## Worked example: density of states near the Fermi level, degree of spin polarisation near the Fermi level and maximum atomic spin moment for crystals of two elements

This exercise uses calculated data for 10 crystals of two elements. The table gives density of states near the Fermi level, degree of spin polarisation near the Fermi level and maximum atomic spin moment, obtained with WC in FLEUR MaX-R8.1. The crystal structures were relaxed beforehand with PBEsol. The calculations do not produce the mean atomic mass. That value is fixed by the composition of each crystal.

```
crystal	structure	DOS within 0.2 eV of the Fermi level (states/eV per atom)	mean atomic mass (u)	degree of spin polarisation (%)	max. spin moment of an atom (μB)
LuFe2	cubic Laves	0.9	96	21	1.6
YFe5	P6/mmm	0.9	61	4	2.0
MnAs	NiAs type	0.7	65	16	2.5
Ni3Au	R-3m	1.5	93	74	0.7
CoSi	CsCl type	0.9	44	55	0.5
CrHg6	Fm-3m	0.5	179	18	3.8
NiCu3	Cmme	0.7	62	27	0.3
NiCu	C2/m	1.0	61	31	0.2
CoSb	P6/mmm	0.8	90	19	0.4
GdNi5	P6/mmm	1.2	75	5	6.9
```

For Ni3Au the degree of spin polarisation near the Fermi level is 74 %, the highest value in the table. For YFe5 it is 4 %, the lowest value. There is a general trend between the maximum atomic spin moment and the degree of spin polarisation near the Fermi level. It is not strict, but a larger maximum atomic spin moment mostly means a lower degree of spin polarisation near the Fermi level. An example against the trend is Ni3Au compared with NiCu3. With 0.7 μB against 0.3 μB, Ni3Au has the larger maximum atomic spin moment. Its degree of spin polarisation near the Fermi level, however, is higher: 74 % against 27 %.